Worked example: mean nearest-neighbour distance, maximum zone-centre phonon frequency without LO shift and minimum optical phonon frequency of crystals of space group C2/m

The table below lists the mean nearest-neighbour distance, maximum zone-centre phonon frequency without LO shift and minimum optical phonon frequency of 6 crystals of space group C2/m, all calculated with PBE+D3(BJ) in SIESTA.

| crystal | mean nearest-neighbour distance (Å) | max. phonon at Γ, no LO shift (cm⁻¹) | min. optical phonon at Γ (cm⁻¹) |
|---|---|---|---|
| Ba2LaSbO6 | 2.2173 | 680.5 | 50.0 |
| MgCdCl4 | 2.5545 | 307.3 | 72.3 |
| SbBr3 | 2.8469 | 199.8 | 38.4 |
| Bi2Sb2Te5S | 3.0361 | 170.9 | 38.2 |
| RbK5Br6 | 3.2682 | 145.7 | 54.7 |
| RbK5I6 | 3.4832 | 133.8 | 36.1 |

The mean nearest-neighbour distance is largest for RbK5I6, at 3.4832 Å, and smallest for Ba2LaSbO6, at 2.2173 Å. Ordering the table by mean nearest-neighbour distance gives precisely the opposite of the order by maximum zone-centre phonon frequency without LO shift, with no exceptions.